Listed below are surface energy, mean nearest-neighbour distance, band gap and electron affinity of 8 films that contain oxygen. Every value was calculated with RPBE using SIESTA.

```
crystal,crystal structure,film,surface energy (J/m²),mean nearest-neighbour distance (Å),band gap (eV),electron affinity (eV)
ZrSiO4(110),I4_1/amd,9.4 Å,1.0,1.74,4.0,3.50
Ta2O5(010),Cmmm,6.6 Å,0.5,1.95,1.8,3.51
SiO2(100),rutile,8.4 Å,0.9,1.76,4.4,4.15
TiO2(100),P4_2/mnm,4.6 Å,0.4,1.83,3.1,4.47
In2O3(10-11),R-3c,4.6 Å,0.9,2.13,1.0,4.66
ZnP2O6(001),C2/c,4.7 Å,0.7,1.59,3.0,5.09
GeO2(0001),P3_221,7.7 Å,0.7,1.81,2.3,5.64
SiGeO4(110),I4_1md,6.5 Å,0.6,1.80,2.5,5.76
```

Crystals with a larger band gap mostly have a smaller mean nearest-neighbour distance, though not without exceptions. Compare SiO2(100) with ZnP2O6(001): SiO2(100) has the larger band gap, 4.4 eV against 3.0 eV, and still its mean nearest-neighbour distance (1.76 Å) is larger than that of ZnP2O6(001) (1.59 Å). The mean nearest-neighbour distance is largest for In2O3(10-11) (2.13 Å) and smallest for ZnP2O6(001) (1.59 Å).